**Calculated lattice parameter b, formation energy and lattice parameter c for crystals of space group Pmc2_1 that contain carbon**

This log entry collects the lattice parameter b, formation energy and lattice parameter c of 7 crystals of space group Pmc2_1 that contain carbon, calculated at the PBEsol level in the unnamed code. Unlike the other columns, the mean atomic mass was not obtained from the calculations. It follows from the formula.

```json
[
  {"crystal": "Nb3BC", "b (Å)": 6.061, "formation energy (eV/atom)": -0.50, "mean atomic mass (u)": 60.31, "c (Å)": 6.0671},
  {"crystal": "Ta2SiC", "b (Å)": 5.579, "formation energy (eV/atom)": -0.21, "mean atomic mass (u)": 100.50, "c (Å)": 6.3031},
  {"crystal": "Nb2SiC", "b (Å)": 5.537, "formation energy (eV/atom)": -0.26, "mean atomic mass (u)": 56.48, "c (Å)": 6.3462},
  {"crystal": "Zr2SiC", "b (Å)": 5.028, "formation energy (eV/atom)": -0.54, "mean atomic mass (u)": 55.64, "c (Å)": 6.7201},
  {"crystal": "ZrHfSiC", "b (Å)": 5.001, "formation energy (eV/atom)": -0.50, "mean atomic mass (u)": 77.45, "c (Å)": 6.6767},
  {"crystal": "Hf2SiC", "b (Å)": 4.970, "formation energy (eV/atom)": -0.45, "mean atomic mass (u)": 99.27, "c (Å)": 6.6143},
  {"crystal": "Ti2SiC", "b (Å)": 4.684, "formation energy (eV/atom)": -0.57, "mean atomic mass (u)": 33.96, "c (Å)": 6.2607}
]
```

Set side by side, mean atomic mass and formation energy mostly move in the same direction, a higher mean atomic mass going with a higher formation energy. Compared with Nb2SiC, ZrHfSiC has a higher mean atomic mass, 77.45 u against 56.48 u, and nevertheless a lower formation energy, −0.50 eV/atom against −0.26 eV/atom. As the varied element moves down its group (Ti2SiC −0.57 eV/atom, Zr2SiC −0.54 eV/atom, Hf2SiC −0.45 eV/atom), the formation energy grows at each step.